The following 10 crystals of two elements were calculated with PET-OMat-S. The program was UPET 0.3.1. The table shows their elastic constant C11, elastic constant C12 and shear modulus.

| crystal | structure | C11 (GPa) | C12 (GPa) | shear modulus (GPa) |
|---|---|---|---|---|
| CoN | zinc blende | 277.30 | 222 | 33 |
| FePt3 | Cu3Au type | 275.82 | 169 | 81 |
| Ti5Co11 | P4mm | 211.87 | 130 | 67 |
| CuAg | P3m1 | 152.40 | 99 | 30 |
| Mn8N | Fm-3m | 242.53 | 91 | 100 |
| NaPt2 | cubic Laves | 178.09 | 91 | 56 |
| ScSe | NiAs type | 115.47 | 43 | 41 |
| MgTe | R3m | 48.48 | 28 | 11 |
| LaS | rock salt | 182.89 | 25 | 31 |
| GePb | zinc blende | 54.80 | 21 | 22 |

Among these crystals, the elastic constant C12 of CoN is highest, namely 222 GPa. That of GePb is lowest, namely 21 GPa. The elastic constant C11 and the elastic constant C12 tend to rise together. Where the elastic constant C11 is higher, the elastic constant C12 is mostly higher too. LaS is an exception. Its elastic constant C11 is higher than that of CuAg (182.89 GPa against 152.40 GPa). Yet its elastic constant C12, 25 GPa, is lower than that of CuAg, 99 GPa.